**Calculated change in volume per atom and distance to the site's neighbours of sulfur-doped crystals**

For 13 sulfur-doped crystals, the change in volume per atom and distance to the site's neighbours given below were calculated with GFN1-xTB using tblite.

```
crystal   crystal structure                                                               defect  change in volume (%)  mean distance to neighbours (Å)
In3As2P                P3m1                                            S-doped, cell of 24 atoms                -0.436                           2.6129
InAs               wurtzite    S-doped, −2% biaxial strain in the (0001) plane, cell of 36 atoms                 0.220                           2.5931
AgCl              rock salt                                            S-doped, cell of 32 atoms                -0.719                           2.5870
AlGaInP3               P3m1                                            S-doped, cell of 24 atoms                 1.155                           2.5733
GaAlP2                P-4m2                                            S-doped, cell of 32 atoms                 1.538                           2.4840
Al5GaAs6                 Cm                                            S-doped, cell of 36 atoms                 0.687                           2.4509
Al4GaAs5               Imm2                                            S-doped, cell of 30 atoms                 0.565                           2.4466
Al6AsP5                  Cm                                            S-doped, cell of 36 atoms                 1.482                           2.4253
WSe2               P6_3/mmc                                            S-doped, cell of 24 atoms                -0.675                           2.4220
AlGa2As3             Cmc2_1                                            S-doped, cell of 24 atoms                 0.928                           2.4108
Ti2CN                  R-3m                                            S-doped, cell of 28 atoms                 4.424                           2.3226
TiN                  I4/mmm  S-doped, −0.75% biaxial strain in the (001) plane, cell of 32 atoms                 2.566                           2.3006
Si3N4                 I-43d                                            S-doped, cell of 28 atoms                 4.380                           2.1956
```

Crystals with a larger change in volume per atom generally have a smaller distance to the site's neighbours. The tendency does not hold for S-doped AlGaInP3 and S-doped WSe2: the change in volume per atom of S-doped AlGaInP3 is larger (1.155 % against -0.675 %), while its distance to the site's neighbours is larger (2.5733 Å against 2.4220 Å).